## Results for crystals of space group P-3m1 that contain oxygen: band gaps

Listed in the table are the band gaps of 13 crystals of space group P-3m1 that contain oxygen, computed with LDA (VWN) using the FLEUR code. The structures themselves come from an earlier relaxation with PBEsol, not from the method used for the properties. The mean atomic mass was not obtained from the calculations but simply worked out from each formula.

```
crystal	band gap (eV)	mean atomic mass (u)
AlInCu2O4	0.7	41.6
ScAlCu2O4	1.9	32.9
Mg3SO2	0.4	22.8
LuGa2InO6	1.7	52.5
Gd2O3	2.8	72.5
Mg3SeO2	0.0	30.6
Mg6SeSO4	0.0	26.7
LuYO3	4.0	62.4
La2SO2	2.9	68.4
CdCu2SnO4	0.0	52.8
Hf2TiO6	1.8	55.6
YGa2InO6	1.9	43.9
GaInCu2O4	0.5	47.0
```

LuGa2InO6 and CdCu2SnO4 have nearly the same mean atomic mass, 52.5 u and 52.8 u, but clearly different values of band gap: 1.7 eV and 0.0 eV. A higher mean atomic mass and a larger band gap tend to go together in these crystals, even if not every crystal fits the pattern.

CdCu2SnO4 and ScAlCu2O4 are an example that does not fit. Although the mean atomic mass of CdCu2SnO4 is higher (52.8 u, versus 32.9 u for ScAlCu2O4), its band gap is smaller (0.0 eV, versus 1.9 eV). If we separate out the 3 crystals that contain magnesium, their band gap averages 0.1 eV, against 1.8 eV for the others.

It is worth knowing that LDA (VWN) usually gives band gaps smaller than those found by measurement. A word of caution: calculations like these say nothing about whether every crystal here can be made, and some of them are known only on paper.